Using rev-vdW-DF2 in Quantum ESPRESSO 7.5, we calculated the densities of states near the Fermi level of 10 crystals of space group P-3m1, and the results are listed below. The column for mean atomic mass is taken from the formula of each crystal, not from the calculations.

```
crystal     DOS within 0.2 eV of the Fermi level (states/eV per atom)  mean atomic mass (u)
ZrTaTe4                                                         0.564                130.43
MoSnTe4                                                         0.798                120.84
TaPt2Se6                                                        0.308                116.10
Hf2TaSe6                                                        0.301                112.42
GePbC                                                           0.186                 97.28
HfMo2Se6                                                        0.390                 93.80
MoSn2Se4S2                                                      0.235                 79.26
WSn2S6                                                          0.183                 68.18
GeSnC                                                           0.139                 67.78
Ge2Sb2O5                                                        0.091                 52.09
```

The table spans density of states near the Fermi level values from 0.091 states/eV per atom for Ge2Sb2O5 up to 0.798 states/eV per atom for MoSnTe4. A higher density of states near the Fermi level mostly comes with a higher mean atomic mass in this table, though not in every case. Exceptions exist. Take HfMo2Se6: its density of states near the Fermi level, 0.390 states/eV per atom, is higher than that of Hf2TaSe6, 0.301 states/eV per atom. Yet its mean atomic mass, 93.80 u, is lower than that of Hf2TaSe6, 112.42 u.